The distance to the site's neighbours, change in volume per atom and substitution energy of point defects in crystals that contain cadmium

In the following table, 15 point defects in crystals that contain cadmium are compared by their distance to the site's neighbours, change in volume per atom and substitution energy, each value calculated with PET-OMat-S in UPET 0.3.1.

| crystal | crystal structure | defect | mean distance to neighbours (Å) | change in volume (%) | substitution energy (eV) |
|---|---|---|---|---|---|
| Al5Cd2 | I4/mmm | Li-doped, cell of 35 atoms | 2.9594 | -1.49 | -0.915 |
| CdHg2Te3 | P3m1 | Bi-doped, cell of 24 atoms | 2.8622 | 0.58 | 1.127 |
| MnCd3Te4 | Pmm2 | Bi-doped, cell of 32 atoms | 2.8402 | 0.24 | 1.592 |
| ZrCd2 | cubic Laves | Ag-doped, cell of 24 atoms | 2.7993 | -0.55 | 0.142 |
| CdHg4TeSe4 | Imm2 | Tl-doped, cell of 30 atoms | 2.7930 | 1.07 | 0.032 |
| CdTe | wurtzite | Ga-doped, cell of 36 atoms | 2.7204 | -0.47 | 0.613 |
| HgCdTe2 | P-4m2 | Ga-doped, cell of 32 atoms | 2.7163 | -0.60 | 0.342 |
| ZnCdSi2As4 | I-4 | Hg-doped, cell of 64 atoms | 2.6633 | 0.75 | 0.812 |
| Cd2Sn2AsP3 | C2 | Al-doped, cell of 32 atoms | 2.4664 | -1.10 | -0.446 |
| CdSiP2 | I-42d | V-doped, cell of 40 atoms | 2.4532 | -0.89 | 0.757 |
| CdCu2GeS4 | Pmn2_1 | P-doped, cell of 32 atoms | 2.3140 | 0.23 | 1.000 |
| BeCd3S4 | P-43m | As-doped, cell of 32 atoms | 2.2416 | 1.25 | 2.086 |
| Mg2Zn3CdO6 | P3m1 | Ga-doped, cell of 48 atoms | 2.1055 | -0.52 | -0.101 |
| CdGeO3 | R-3c | Sb-doped, cell of 40 atoms | 2.0195 | 2.55 | 0.850 |
| CdPtF6 | R-3 | Ga-doped, cell of 32 atoms | 1.9812 | -2.36 | -0.380 |

At one end of the range lies As-doped BeCd3S4, with a substitution energy of 2.086 eV. At the other lies Li-doped Al5Cd2, with -0.915 eV. On the whole, a larger change in volume per atom goes with a higher substitution energy in this table. Compared with V-doped CdSiP2, Tl-doped CdHg4TeSe4 has the larger change in volume per atom (1.07 % against -0.89 %). Even so, its substitution energy is lower: 0.032 eV against 0.757 eV. Further, the substitution energy of Sb-doped CdGeO3 (0.850 eV) is lower than that of Bi-doped MnCd3Te4 (1.592 eV), even though Sb-doped CdGeO3 has the larger change in volume per atom of the two, with 2.55 % against 0.24 %. Energies of the defects are given for atoms exchanged with the pure elements, and the defects themselves are neutral.